**Results for crystals of three elements: effective hole mass, effective electron mass and minimum direct gap**

Calculations with GLLB-SC in GPAW 26.7.0 gave the effective hole mass, effective electron mass and minimum direct gap of the 10 crystals of three elements shown below. Prior to the calculations, each structure was relaxed using PBE.

```
crystal	structure	hole mass (mₑ)	electron mass (mₑ)	minimum direct gap (eV)
SiGeO4	P2_1/c	1.488	0.39	4.828
HfSn3O8	Pmmm	1.721	0.31	3.463
Ga8SbP7	Cm	0.236	0.17	0.684
ZnCdTe2	R3m	0.192	0.08	1.194
AlCuS2	I-42d	0.744	0.24	3.622
HfSnO4	P-42_1m	1.546	0.44	4.740
Ta3NbO10	Pmm2	2.095	0.76	4.510
In2SeS	Pmn2_1	0.779	0.35	2.394
Si3GeO8	P2/m	1.472	0.50	5.946
Zn3Te2Se	Cmc2_1	0.256	0.10	1.648
```

Of all entries, Si3GeO8 has the largest minimum direct gap, at 5.946 eV. Ga8SbP7 has the smallest, at 0.684 eV. Crystals with a larger minimum direct gap tend to have a larger effective electron mass as well. SiGeO4 and Ta3NbO10 depart from this. SiGeO4 has the larger minimum direct gap (4.828 eV against 4.510 eV), yet its effective electron mass is smaller (0.39 mₑ against 0.76 mₑ). Averaged over the 5 crystals that contain oxygen, the minimum direct gap is 4.697 eV. The remaining crystals average 1.908 eV.